**Calculated net spin moment per atom, ionisation energy, mean nearest-neighbour distance and energy above the bulk of single layers**

For this report I calculated the net spin moment per atom, ionisation energy, mean nearest-neighbour distance and energy above the bulk of 10 single layers, using r2SCAN+rVV10 in the unnamed plane-wave code, and the results are gathered in the table below.

| crystal | net moment per atom (μB) | ionisation energy (eV) | mean nearest-neighbour distance (Å) | energy above the bulk (J/m²) |
|---|---|---|---|---|
| MnSb2F12 | 0.333 | 8.389 | 1.9086 | 0.284 |
| CrCl3 | 0.750 | 7.411 | 2.3460 | 0.206 |
| MnCl3 | 1.000 | 7.109 | 2.2701 | 0.152 |
| CoCl2 | 1.000 | 6.870 | 2.4291 | 0.219 |
| NiBr2 | 0.667 | 6.607 | 2.5368 | 0.230 |
| CrSBr | 1.000 | 6.552 | 2.4273 | 0.241 |
| CoMoTeO6 | 0.333 | 6.489 | 1.8464 | 0.549 |
| VCrP2Se8 | 0.417 | 5.405 | 2.2619 | 0.277 |
| CrBr2 | 1.333 | 5.286 | 2.5376 | 0.203 |
| CrSiTe3 | 0.600 | 5.221 | 2.5217 | 0.281 |

The 3 crystals that contain bromine have a mean net spin moment per atom of 1.000 μB, whereas the others have a mean of 0.633 μB. In most cases a larger net spin moment per atom goes with a lower energy above the bulk. CrSBr goes against this. Its net spin moment per atom is larger than that of CrCl3 (1.000 μB against 0.750 μB), yet its energy above the bulk is higher (0.241 J/m² against 0.206 J/m²).